Table of surface energy and density of states near the Fermi level for films with (110) faces

This entry records surface energy and density of states near the Fermi level of 8 films with (110) faces. The values were calculated with PBE, using FLEUR.

| crystal | crystal structure | film | surface energy (J/m²) | DOS within 0.2 eV of the Fermi level (states/eV per atom) |
|---|---|---|---|---|
| CoNiMo2(110) | Pmmm | 6.5 Å | 2.50 | 1.340 |
| FeCo3(110) | P4/mmm | 7.1 Å | 2.48 | 1.241 |
| Co(110) | fcc | 7.5 Å | 2.47 | 1.118 |
| AlRu(110) | CsCl type | 4.2 Å | 2.38 | 1.577 |
| WSi2(110) | I4/mmm | 11.4 Å | 2.27 | 0.502 |
| ZnPt(110) | P4/mmm | 10.2 Å | 1.55 | 0.354 |
| Al2NiCu(110) | P4/mmm | 4.1 Å | 1.29 | 0.367 |
| PbBi(110) | P4/mmm | 15.0 Å | 0.35 | 0.646 |

The highest density of states near the Fermi level was found for AlRu(110), at 1.577 states/eV per atom. The lowest density of states near the Fermi level was that of ZnPt(110), at 0.354 states/eV per atom. Where the density of states near the Fermi level was higher, the surface energy was mostly higher too. Against this tendency, AlRu(110) had a higher density of states near the Fermi level than FeCo3(110) (1.577 states/eV per atom and 1.241 states/eV per atom) but a lower surface energy (2.38 J/m² and 2.48 J/m²). Crystals that contain cobalt, 3 in all, averaged 1.233 states/eV per atom in density of states near the Fermi level, against 0.689 states/eV per atom for the remaining ones.